# Table of volume per atom and density, crystals of space group P3m1

For 10 crystals of space group P3m1, volume per atom and density were calculated with PBEsol, using GPAW. The results are tabulated below. Mean atomic mass is not a calculated result. It follows from the formula.

| crystal | volume per atom (Å³) | mean atomic mass (u) | density (g/cm³) |
|---|---|---|---|
| AlMoN2 | 11.1 | 37.7 | 5.65 |
| TiAl2Cu | 14.9 | 41.3 | 4.60 |
| AlGa2P3 | 20.6 | 43.2 | 3.49 |
| TaV2SiC2 | 11.2 | 55.8 | 8.27 |
| NbCrGe | 15.3 | 72.5 | 7.85 |
| In6As3P2N | 24.9 | 82.5 | 5.50 |
| AlIn3As4 | 26.7 | 83.9 | 5.21 |
| Ge2Sn9C | 29.7 | 102.1 | 5.72 |
| Ga3Bi2As | 28.7 | 117.0 | 6.77 |
| Cd2Hg4Te3S3 | 29.5 | 125.5 | 7.06 |

As a rule, the mean atomic mass is higher in crystals whose volume per atom is larger. TiAl2Cu and TaV2SiC2 go against this tendency. TiAl2Cu has the larger volume per atom (14.9 Å³ against 11.2 Å³), yet its mean atomic mass is lower: 41.3 u against 55.8 u. Of all entries, Ge2Sn9C shows the largest volume per atom (29.7 Å³) and AlMoN2 the smallest (11.1 Å³).